# Calculated elastic constant C11 and minimum direct gap of crystals that contain selenium

This section collects the elastic constant C11 and minimum direct gap of 7 crystals that contain selenium. Every value was obtained from LDA calculations carried out in CP2K.

```
crystal           C11 (GPa)  minimum direct gap (eV)
Cs4TiSe4 (P-43m)         34                     2.13
KInSe2 (I4/mcm)          49                     1.71
Cu2Se (Pn-3m)            65                     1.62
In4TeSe2S (P3m1)         68                     0.18
SbAsTe2Se (R3m)         101                     0.26
Zn2TeSe (P-4m2)         108                     0.91
CrMoSe4 (P-6m2)         187                     0.61
```

- The two ends of the range in elastic constant C11 are marked by CrMoSe4, with 187 GPa, and by Cs4TiSe4, with 34 GPa.
- On the whole, the elastic constant C11 runs against the minimum direct gap, with crystals of larger minimum direct gap mostly showing a lower elastic constant C11.
- A counterexample is provided by Zn2TeSe, whose minimum direct gap of 0.91 eV is larger than the 0.18 eV of In4TeSe2S, while its elastic constant C11 of 108 GPa is higher than that of In4TeSe2S, which is 68 GPa.